For 6 crystals of space group Fdd2 that contain nitrogen, the band gap and volume per atom were calculated in VASP with PBEsol. The results are tabulated here. Unlike the other columns, the mean atomic mass follows directly from the formula.

| crystal | band gap (eV) | volume per atom (Å³) | mean atomic mass (u) |
|---|---|---|---|
| NaLiH4N2 | 2.181 | 9.04 | 8 |
| LiAgH4N2 | 2.708 | 12.39 | 18 |
| ZnPCN | 1.551 | 17.86 | 31 |
| NbVN2 | 0.000 | 9.57 | 43 |
| ZrHfN2 | 0.000 | 11.57 | 74 |
| TaNbN2 | 0.000 | 10.45 | 75 |

NaLiH4N2 sits at the bottom in volume per atom with 9.04 Å³. ZnPCN sits at the top with 17.86 Å³. No trend links the volume per atom to the band gap among the listed crystals.